## Crystals of space group P4/mmm that contain oxygen: minimum direct gaps

The following data cover 10 crystals of space group P4/mmm that contain oxygen. Their minimum direct gaps were calculated with HSE06, using the unnamed code. Before these calculations, the crystal structures were relaxed with r2SCAN. Unlike the other values, the mean atomic mass is fixed by the formula and was not calculated.

| crystal | minimum direct gap (eV) | mean atomic mass (u) |
|---|---|---|
| SrTi2PbO6 | 3.4 | 48.7 |
| SrCaSn2O6 | 4.3 | 46.1 |
| SrCaHf2O6 | 5.7 | 58.1 |
| KLaTi2O6 | 3.6 | 37.0 |
| HfSnPb2O6 | 3.6 | 80.8 |
| BaSrTi2O6 | 3.3 | 41.7 |
| KScZr2O6 | 3.5 | 36.2 |
| KLaHf2O6 | 5.2 | 63.1 |
| HfTiPb2O6 | 2.9 | 73.7 |
| Ba2HfTiO6 | 3.9 | 59.7 |

No clear pattern links the mean atomic mass to the minimum direct gap in these data. The 5 crystals that contain titanium have a mean minimum direct gap of 3.4 eV, against 4.5 eV for the rest.